Crystals of space group Amm2 and their degree of spin polarisation near the Fermi level, density, maximum atomic spin moment and formation energy

For 8 crystals of space group Amm2 we ran PBE calculations in the unnamed plane-wave code. The table shows the resulting degree of spin polarisation near the Fermi level, density, maximum atomic spin moment and formation energy.

| crystal | degree of spin polarisation (%) | density (g/cm³) | max. spin moment of an atom (μB) | formation energy (eV/atom) |
|---|---|---|---|---|
| Be3CuO4 | 79 | 3.79 | 0.57 | −2.03 |
| VWO5 | 75 | 5.86 | 0.66 | −2.15 |
| VFeB2 | 10 | 6.19 | 1.56 | −0.58 |
| BaSrRu2O6 | 9 | 6.72 | 0.26 | −1.70 |
| Fe3CoNiPd | 66 | 8.88 | 2.85 | 0.00 |
| FeCo9 | 66 | 8.89 | 2.50 | 0.02 |
| Co3PtSi2Ge2 | 46 | 9.19 | 0.50 | −0.26 |
| Co9Rh | 63 | 9.32 | 1.77 | 0.01 |

Crystals with a higher density tend to have a higher formation energy as well, though not in every case. An example that breaks the pattern: VWO5 (density 5.86 g/cm³, formation energy −2.15 eV/atom) and Be3CuO4 (density 3.79 g/cm³, formation energy −2.03 eV/atom). Although the density of VWO5 is higher, its formation energy is lower.

The formation energy ranges from −2.15 eV/atom for VWO5 up to 0.02 eV/atom for FeCo9. Averaged over the 3 crystals that contain oxygen, the formation energy is −1.96 eV/atom, compared with −0.16 eV/atom for the rest.